### Distance to the site's neighbours and change in volume per atom of point defects in crystals that contain molybdenum from calculation

The table lists 10 point defects in crystals that contain molybdenum with their distance to the site's neighbours and change in volume per atom, calculated with PET-OMat-S in UPET.

| crystal | crystal structure | defect | mean distance to neighbours (Å) | change in volume (%) |
|---|---|---|---|---|
| BaMo6S8 | R-3 | 16.7% Bi | 3.1624 | 11.29 |
| GaMoAs | I4mm | 11.1% Pb | 3.0625 | 5.56 |
| TiMoSi2 | Pmn2_1 | 25% Zr | 2.6974 | 2.66 |
| W3MoSi8 | C2/m | Sn-doped, cell of 36 atoms | 2.7201 | 1.91 |
| Li4CrMoO8 | Amm2 | Zn-doped, cell of 28 atoms | 2.0568 | 0.99 |
| Co4WMo | F-43m | 6.25% Mn | 2.3212 | 0.39 |
| ReMoTe2S2 | Imm2 | 12.5% P | 2.3763 | 0.19 |
| VMoC | I-4m2 | 25% W | 2.0709 | 0.15 |
| ZnMoO4 | P2/c | Cu-doped, cell of 24 atoms | 2.1195 | −0.25 |
| Zr3MoC4 | C2/m | 16.7% Sc | 2.3045 | −0.78 |

A larger change in volume per atom tends to go with a larger distance to the site's neighbours in this table. The tendency does not hold for Zn-doped Li4CrMoO8 and Zr3MoC4 with 16.7% Sc. Although Zn-doped Li4CrMoO8 has the larger change in volume per atom, 0.99 % compared with −0.78 %, its distance to the site's neighbours of 2.0568 Å is smaller than the 2.3045 Å of Zr3MoC4 with 16.7% Sc.